For 8 point defects in crystals that contain iodine we now have change in volume per atom and maximum gap near the Fermi level, calculated at the PBEsol level in VASP 6.6.1. They are all in the table.

| crystal | crystal structure | defect | change in volume (%) | max. gap near the Fermi level (eV) |
|---|---|---|---|---|
| TlPbI3 | Cmcm | 16.7% Se | -6.413 | 1.90 |
| CsRbSnI6 | F-43m | Hf-doped, cell of 36 atoms | 0.265 | 0.92 |
| Cu4ICl3 | R3m | S-doped, −1% biaxial strain in the (111) plane, cell of 32 atoms | -1.663 | 0.64 |
| ZnI2O6 | P2_1 | 25% Si | -5.558 | 2.48 |
| Cs4IClF2 | P4/m | Te-doped, cell of 32 atoms | 3.890 | 2.72 |
| Cu3AgI4 | P-43m | 25% Te | -1.764 | 1.16 |
| Cs2IBr | P4/mmm | Se-doped, cell of 32 atoms | 0.142 | 3.10 |
| NaI | rock salt | Ag-doped, cell of 32 atoms | -1.321 | 2.84 |

Te-doped Cs4IClF2 comes out with the largest change in volume per atom, 3.890 %. The smallest change in volume per atom belongs to TlPbI3 with 16.7% Se, at -6.413 %. Knowing the change in volume per atom here doesn't tell you much about the maximum gap near the Fermi level. If we group the 3 crystals that contain caesium on their own, their change in volume per atom averages 1.432 %. The others average -3.344 %.